## Gap between filled and empty levels and distance to the site's neighbours computed for a set of selenium-doped crystals

The table lists 6 selenium-doped crystals with their gap between filled and empty levels and distance to the site's neighbours. We calculated these values with rev-vdW-DF2, using CP2K 2026.2.

```
crystal    crystal structure                      defect  gap between filled and empty levels (eV)  mean distance to neighbours (Å)
Al2AsP                 P-4m2  Se-doped, cell of 32 atoms                                     0.000                           2.5609
HgCdTe2                P-4m2  Se-doped, cell of 32 atoms                                     0.000                           2.7269
Al3In2As5               Imm2  Se-doped, cell of 30 atoms                                     0.000                           2.6807
ZrHfSnS6                P3m1  Se-doped, cell of 36 atoms                                     0.789                           2.7018
PbS                rock salt  Se-doped, cell of 32 atoms                                     0.441                           3.0758
SnS2                   Fd-3m  Se-doped, cell of 24 atoms                                     0.733                           2.5709
```

The mean gap between filled and empty levels is 0.654 eV over the 3 crystals that contain sulfur. It is 0.000 eV over the remaining crystals. Knowing the gap between filled and empty levels of a crystal here does not indicate its distance to the site's neighbours in any clear way.